**A table of mean nearest-neighbour distance and minimum optical phonon frequency for crystals of two elements**

We report the mean nearest-neighbour distance and minimum optical phonon frequency of 13 crystals of two elements, calculated at the PET-OMAD-S level with UPET.

| crystal | structure | mean nearest-neighbour distance (Å) | min. optical phonon at Γ (cm⁻¹) |
|---|---|---|---|
| Al3Mo2 | I4/mmm | 2.582 | 135.09 |
| WN | P6_3/mmc | 2.162 | 81.15 |
| Pt3Sn7 | Im-3m | 2.809 | 17.67 |
| NbAs | NiAs type | 2.614 | 167.62 |
| Ga4C3 | R-3m | 2.009 | 89.74 |
| CO2 | P4_12_12 | 1.373 | 167.55 |
| Na2Se | antifluorite | 2.937 | 154.62 |
| WO3 | P4/ncc | 1.833 | -38.68 |
| W3As4 | I4/mmm | 2.619 | 64.28 |
| AuSn3 | Fm-3m | 3.134 | 47.53 |
| NbPt2 | Immm | 2.784 | 101.95 |
| MgHf | Cmcm | 2.893 | -25.56 |
| WMo3 | Cmmm | 2.712 | 102.49 |

Within this table, minimum optical phonon frequency gives little indication of mean nearest-neighbour distance. Negative entries in the phonon frequency table denote imaginary frequencies, indicating that the structure is not stable in this form.